## Calculated density of states near the Fermi level, surface energy and work function across films with (101) faces

The table lists the density of states near the Fermi level, surface energy and work function of 9 films with (101) faces, which we calculate with PBE in Quantum ESPRESSO.

```
crystal,crystal structure,film,DOS within 0.2 eV of the Fermi level (states/eV per atom),surface energy (J/m²),work function (eV)
Nb2WMo2(101),I4/mmm,9.4 Å,1.009,3.107,3.6
NiMo(101),P4/nmm,10.9 Å,1.241,2.592,4.8
Ni2B(101),I4/mcm,8.1 Å,0.635,2.254,4.8
FeNi(101),P4/mmm,10.3 Å,0.882,2.165,4.9
TaSi2(101),I4/mmm,9.1 Å,0.512,2.073,4.8
Ti2Ag(101),I4/mmm,11.4 Å,1.106,1.821,3.4
Al2Cu(101),I4/mcm,9.5 Å,0.396,1.130,4.5
CuO(101),P4_2/mmc,10.3 Å,0.616,0.585,5.4
In(101),I4/mmm,16.6 Å,0.508,0.299,3.8
```

At 3.107 J/m², the surface energy of Nb2WMo2(101) exceeds that of every other crystal here, and at 0.299 J/m², the surface energy of In(101) falls below all the rest. Crystals with a higher surface energy mostly have a higher density of states near the Fermi level as well.

Ni2B(101) and Ti2Ag(101) run against this tendency: Ni2B(101) has the higher surface energy of the two (2.254 J/m² against 1.821 J/m²), yet its density of states near the Fermi level, 0.635 states/eV per atom, is lower than that of Ti2Ag(101), 1.106 states/eV per atom. Splitting the table, we find a mean surface energy of 2.337 J/m² for the 3 crystals that contain nickel and of 1.502 J/m² for all others.